Using UPET at the PET-OMAD-S level, I obtained the formation energy and volume per atom for 11 crystals that contain germanium, as tabulated below. Note on the mass column: these values follow from the formulas and were not computed.

```
crystal      structure  formation energy (eV/atom)  mean atomic mass (u)  volume per atom (Å³)
Si4GeC3             Cm                      0.1477                 27.63                 12.44
Si5Ge7N16           P1                     −0.6429                 31.18                 11.60
NbSi6Ge2C5         R3m                      0.1195                 33.34                 13.33
Si4Ge3C             Pm                      0.2428                 42.78                 18.09
SiGe2C             R3m                      0.4753                 46.34                 16.16
Ge3SnC4           C2/m                      0.5625                 48.08                 13.23
MgGeAsP     I2_12_12_1                     −0.2597                 50.71                 23.21
TiPd3Si3Ge          Pm                     −0.5339                 65.50                 14.92
Mo5Ge3          I4/mcm                     −0.1754                 87.20                 14.77
ZnGeTe2         I4/mcm                      0.1194                 98.30                 24.20
LuAuGe          P6_3mc                     −0.7932                148.19                 19.49
```

In terms of volume per atom, ZnGeTe2 (24.20 Å³) and Si5Ge7N16 (11.60 Å³) mark the two ends of the set. Crystals with a larger volume per atom tend to have a higher mean atomic mass as well. An exception: Si4Ge3C has a larger volume per atom than Mo5Ge3 (18.09 Å³ against 14.77 Å³), yet its mean atomic mass of 42.78 u is lower than the 87.20 u of Mo5Ge3.